Point defects in crystals that contain indium and their outward shift of the neighbours and maximum shift of a host atom

The table we put together listed the outward shift of the neighbours and maximum shift of a host atom of 18 point defects in crystals that contain indium, all calculated with SevenNet-l3i5 in SevenNet.

```
crystal       crystal structure                                             defect  mean outward shift of neighbours (Å)  max. shift of a host atom (Å)
LiIn                  CsCl type                Li-on-In antisite, cell of 32 atoms                                  0.03                          0.060
YSc4InN6                   Cmmm  In-on-Sc antisite (site 2 of 2), cell of 24 atoms                                  0.04                          0.061
In5SbAs4                    R3m  In-on-As antisite (site 1 of 4), cell of 30 atoms                                  0.12                          0.136
GaInO3                 P6_3/mmc                In-on-Ga antisite, cell of 30 atoms                                  0.14                          0.152
AlGa4InN6                    Cm  In-on-Ga antisite (site 4 of 4), cell of 36 atoms                                  0.14                          0.155
Ga2InSb2As                   Cm  In-on-Ga antisite (site 3 of 4), cell of 36 atoms                                  0.14                          0.160
Al2InP3                    P3m1         Al vacancy (site 2 of 2), cell of 23 atoms                                 -0.18                          0.178
AlGa2In3N6                 P3m1         N vacancy (next to 4 In), cell of 35 atoms                                 -0.14                          0.199
Sc4AlInN6                    Cm         Sc vacancy (site 3 of 4), cell of 35 atoms                                  0.16                          0.206
AlInO3                      R32                Al-on-In antisite, cell of 40 atoms                                 -0.18                          0.266
In2Ge2O7                  Fd-3m                In-on-Ge antisite, cell of 44 atoms                                  0.21                          0.274
AlGaIn2N4                   I-4                        N vacancy, cell of 31 atoms                                 -0.03                          0.302
Al2GaInN4                    Cm                 N-on-Ga antisite, cell of 32 atoms                                  0.13                          0.304
Sc2AlInO6                    R3                       Al vacancy, cell of 39 atoms                                  0.26                          0.304
GaInN2                    P-4m2                       Ga vacancy, cell of 31 atoms                                  0.30                          0.306
Al2In3P5                    R3m          P vacancy (site 3 of 5), cell of 29 atoms                                  0.30                          0.334
InAlSb2                     R3m                       Al vacancy, cell of 27 atoms                                 -0.20                          0.393
Ga8In2Sb5As5                 Cm         As vacancy (site 5 of 5), cell of 39 atoms                                 -0.43                          1.303
```

Here outward shift of the neighbours did not follow maximum shift of a host atom in either direction in any clear way. For the N vacancy in AlGaIn2N4 and the Ga vacancy in GaInN2 the maximum shift of a host atom was practically the same (0.302 Å and 0.306 Å), while the outward shift of the neighbours was not, with -0.03 Å for the N vacancy in AlGaIn2N4 and 0.30 Å for the Ga vacancy in GaInN2.